For 12 crystals of two elements, the table reports volume per atom, elastic constant C11, density of states near the Fermi level and transverse speed of sound. All entries come from PBEsol calculations run in GPAW.

```
crystal   structure  volume per atom (Å³)  C11 (GPa)  DOS within 0.2 eV of the Fermi level (states/eV per atom)  transverse speed of sound (km/s)
MgRh      CsCl type                14.731      181.8                                                       0.64                               2.9
WSe3      ReO3 type                29.190      189.7                                                       0.69                               2.3
Ag3Au        P4/mmm                16.787      190.2                                                       0.28                               1.6
VZn3     Cu3Au type                13.302      203.2                                                       0.47                               3.1
CoAg         P4/nmm                13.652      237.9                                                       0.76                               2.3
V2Al         I4/mmm                13.912      252.0                                                       0.91                               4.4
VPd3     Cu3Au type                14.186      300.4                                                       1.15                               3.0
VH2        fluorite                 6.070      307.9                                                       0.47                               4.4
TaS          I4_1md                15.039      355.1                                                       0.48                               3.0
FePd         P4/mmm                13.257      367.8                                                       0.63                               3.0
FeCo        WC type                 9.961      552.5                                                       1.71                               4.1
VC        rock salt                 8.800      694.4                                                       0.55                               6.1
```

At 694.4 GPa, the elastic constant C11 of VC is the highest listed. MgRh sits at the other end with 181.8 GPa. In general, a higher elastic constant C11 goes with a smaller volume per atom in this table. Consider TaS and VZn3. Although the elastic constant C11 of TaS is higher (355.1 GPa against 203.2 GPa), its volume per atom is larger: 15.039 Å³ against 13.302 Å³.